Crystals of three elements and their elastic constant C33, formation energy and Young's modulus

Calculated values of elastic constant C33, formation energy and Young's modulus are reported here for 14 crystals of three elements. They were obtained with the unnamed plane-wave code at the PBEsol level.

| crystal | C33 (GPa) | formation energy (eV/atom) | Young's modulus (GPa) |
|---|---|---|---|
| MoSi2C3 (P3m1) | 475 | 0.11 | 317.0 |
| NbRuMo2 (P4/mmm) | 363 | 0.05 | 252.4 |
| In3AsP2 (I-4m2) | 89 | -0.20 | 78.2 |
| Ta2Al5Rh (P4/mmm) | 235 | -0.26 | 201.6 |
| ReMoS6 (P4/m) | 297 | -0.27 | 147.3 |
| HfMo2C3 (P-3m1) | 479 | -0.31 | 387.2 |
| Pb4Te3Se (R3m) | 51 | -0.40 | 56.2 |
| NbV5C3 (P31m) | 438 | -0.50 | 216.8 |
| Ti3In3Ir2 (P-62m) | 266 | -0.54 | 193.7 |
| Sc3GaAs4 (P3m1) | 104 | -0.78 | 24.3 |
| K2Na3Cl5 (I4/mmm) | 50 | -1.88 | 30.2 |
| LuAuO2 (P6_3/mmc) | 324 | -2.22 | 87.2 |
| Ca3ZnO4 (P4/mmm) | 237 | -2.58 | 190.4 |
| LiNbO3 (R-3c) | 268 | -2.60 | 235.9 |

Across the table, the Young's modulus is highest for HfMo2C3 (387.2 GPa) and lowest for Sc3GaAs4 (24.3 GPa). The Young's modulus and the elastic constant C33 are positively correlated in this set, in that a higher Young's modulus usually goes together with a higher elastic constant C33.

A comparison of Ta2Al5Rh and LuAuO2 runs against this tendency. Ta2Al5Rh has the higher Young's modulus of the two (201.6 GPa against 87.2 GPa), while its elastic constant C33 (235 GPa) is lower than that of LuAuO2 (324 GPa). Averaged over the 3 crystals that contain carbon, the Young's modulus is 307.0 GPa. For the other crystals the average is 136.1 GPa.